The table lists 15 crystals that contain gallium with their band gaps, calculated with PBEsol+D3 in SIESTA 5.4.2. The crystal structures had been relaxed beforehand with PBE+D3(BJ). Values of mean atomic mass follow directly from the chemical formula.

```
crystal             band gap (eV)  mean atomic mass (u)
ZnGa2S4 (I-4)               2.527                 47.58
ZnGa2S4 (I-42m)             2.044                 47.58
GaS (P6_3/mmc)              1.496                 50.89
ZnGa2S4 (R-3m)              1.054                 47.58
Ga4Se3S (P3m1)              0.907                 68.48
AlGa2In3Se3S3 (Cm)          0.772                 70.33
GaSe (P-6m2)                0.691                 74.35
GaIn2Se2S (Cm)              0.570                 81.56
Ga2TeSe (P3m1)              0.292                 86.50
Ga2TeSe (R3m)               0.282                 86.50
GaTe (P-6m2)                0.257                 98.66
GaTlS2 (P3m1)               0.226                 84.56
GaIn3Te4 (P3m1)             0.149                115.57
Ga3TlGe4Te4 (Cm)            0.000                101.21
Ga2TeSe (P-6m2)             0.000                 86.50
```

Split by whether they contain zinc, the crystals give mean band gaps of 1.875 eV (3 crystals) and 0.470 eV (the rest). As a rule, the mean atomic mass falls as the band gap rises in this table. An exception is Ga2TeSe (P3m1): its band gap is larger than that of GaTlS2 (0.292 eV against 0.226 eV), yet its mean atomic mass is higher (86.50 u against 84.56 u).